## Table of ionisation energy, band gap and electron affinity, films with (001) faces

The table below lists the ionisation energy, band gap and electron affinity of 6 films with (001) faces, calculated with LDA in SIESTA 5.4.2.

```
crystal       crystal structure                    film  ionisation energy (eV)  band gap (eV)  electron affinity (eV)
Si(001)                 diamond        16.3 Å, H-capped                    4.94            0.8                     4.1
NaCl(001)             rock salt                   8.4 Å                    6.63            5.3                     1.3
ZnF2(001)                     –  8 Å, Zn at the surface                    7.56            4.0                     3.6
Ge(001)                 diamond         5.7 Å, H-capped                    5.13            1.9                     3.3
Sn(001)                 diamond         8.2 Å, H-capped                    5.04            0.9                     4.1
Sc2AlN3(001)               Cmcm                   8.7 Å                    3.69            0.5                     3.2
```

In most cases, a crystal with a larger band gap also has a higher ionisation energy. The tendency does not hold for NaCl(001) and ZnF2(001). Although the band gap of NaCl(001) is larger (5.3 eV, compared with 4.0 eV), its ionisation energy of 6.63 eV is lower than the 7.56 eV of ZnF2(001). The largest band gap in the table belongs to NaCl(001), at 5.3 eV. The smallest belongs to Sc2AlN3(001), at 0.5 eV.